**Computed formation energy and mean nearest-neighbour distance for crystals of four elements**

The table that follows reports the formation energy and mean nearest-neighbour distance of 12 crystals of four elements, each calculated with LDA in VASP.

```
crystal	structure	formation energy (eV/atom)	mean nearest-neighbour distance (Å)
Na2Hg2CS	P-6m2	0.416	2.58
Ni4AgAuSn4	Pm	-0.236	2.55
ZnHgSeS	P4/mmm	-0.256	2.66
GeSnSeS	P4/mmm	-0.313	2.79
CdPbSeS	P-6m2	-0.322	2.63
ZnCdTeSe	R3m	-0.409	2.56
TiNi2PdSi4	Pm	-0.476	2.36
AlB3PN3	Pmm2	-0.717	1.54
Ti2Ge2SeS	P4mm	-0.969	2.57
TiMn2AuO4	Pmmm	-1.494	2.02
IrRu2MoO8	Cmm2	-1.621	1.93
Ba2TiVS6	P-3m1	-1.695	2.54
```

In general, the formation energy is higher where the mean nearest-neighbour distance is larger, although the trend is not strict. The trend does not hold for Ba2TiVS6 and AlB3PN3. Although the mean nearest-neighbour distance of Ba2TiVS6, 2.54 Å, is larger than that of AlB3PN3, 1.54 Å, its formation energy is lower, at -1.695 eV/atom against -0.717 eV/atom.